## Computed elastic constant C12, lattice parameter c and longitudinal speed of sound of crystals of the WC type

Calculations with PBEsol in Quantum ESPRESSO 7.5 gave the elastic constant C12, lattice parameter c and longitudinal speed of sound for 7 crystals of the WC type, which are tabulated below.

| crystal | C12 (GPa) | c (Å) | longitudinal speed of sound (km/s) |
|---|---|---|---|
| VN | 207 | 2.6212 | 10.69 |
| HfSe | 87 | 3.5972 | 4.73 |
| ZrTe | 65 | 3.8558 | 4.94 |
| HfS | 105 | 3.4096 | 5.38 |
| NbS | 124 | 3.2845 | 7.08 |
| AlCu | 90 | 4.0264 | 5.87 |
| ZrSe | 81 | 3.5987 | 5.73 |

A higher longitudinal speed of sound was, as a rule, accompanied by a higher elastic constant C12. The tendency did not hold for ZrTe compared with HfSe: with a higher longitudinal speed of sound (4.94 km/s against 4.73 km/s), ZrTe had a lower elastic constant C12, 65 GPa against 87 GPa. The longitudinal speed of sound ranged from 4.73 km/s for HfSe to 10.69 km/s for VN.